Table of volume per atom and density for crystals of two elements

Listed below are 11 crystals of two elements with their volume per atom and density, as calculated with PBEsol+rVV10 in VASP. The mean atomic mass came from the formula alone and needed no calculation.

```
crystal,volume per atom (Å³),mean atomic mass (u),density (g/cm³)
MnSn2 (I4/mcm),18.6,97,8.70
TaS2 (CdI2 type),18.5,82,7.34
BN (R3m),9.0,12,2.29
MoSe2 (P6_3/mmc),19.8,85,7.09
InPd (CsCl type),17.0,111,10.78
TiSe2 (CdI2 type),20.4,69,5.59
GaF (zinc blende),21.1,44,3.50
MgB2 (cubic Laves),8.8,15,2.90
MoTe2 (P6_3/mmc),24.2,117,8.03
LaP (rock salt),26.6,85,5.31
Eu2O3 (P-3m1),13.9,70,8.39
```

No crystal in the table exceeded InPd in density, which came to 10.78 g/cm³, and none fell below BN, at 2.29 g/cm³. The crystals with the higher mean atomic mass generally also had the higher density.

Compared with Eu2O3, MoSe2 had a higher mean atomic mass, 85 u against 70 u, but a lower density, 7.09 g/cm³ against 8.39 g/cm³, contrary to the tendency. The volume per atom was 19.8 Å³ for MoSe2 and 13.9 Å³ for Eu2O3. This difference accounted for MoSe2 being the less dense crystal despite its heavier atoms.